For 6 crystals of space group P4_2/nmc I ran r2SCAN+rVV10 calculations in VASP. The table shows the resulting volume per atom, lattice parameter c and band gap. The mean atomic mass column comes straight from the chemical formula, not from the calculations.

```
crystal,volume per atom (Å³),c (Å),band gap (eV),mean atomic mass (u)
TiO2,9.7,5.136,2.811,26.6
HfO2,10.8,5.149,5.248,70.2
SnO2,11.2,5.350,1.689,50.2
ZrO2,11.2,5.200,4.565,41.1
HfS2,20.1,6.389,0.990,80.9
HfSe2,23.4,6.719,0.435,112.1
```

I get the largest band gap for HfO2, 5.248 eV, and the smallest band gap for HfSe2, 0.435 eV. Crystals with a larger lattice parameter c mostly have a smaller band gap, though not in every case. It doesn't hold for every pair. For HfO2 I get a lattice parameter c of 5.149 Å and a band gap of 5.248 eV, for TiO2 a lattice parameter c of 5.136 Å and a band gap of 2.811 eV, so HfO2 has the larger lattice parameter c but its band gap is larger. TiO2 and HfO2 are a good example that a similar lattice parameter c doesn't mean a similar band gap. The lattice parameter c values are 5.136 Å and 5.149 Å, the band gap values 2.811 eV and 5.248 eV. If you follow one element down its group, HfO2 5.248 eV, HfS2 0.990 eV, HfSe2 0.435 eV, the band gap goes down at each step.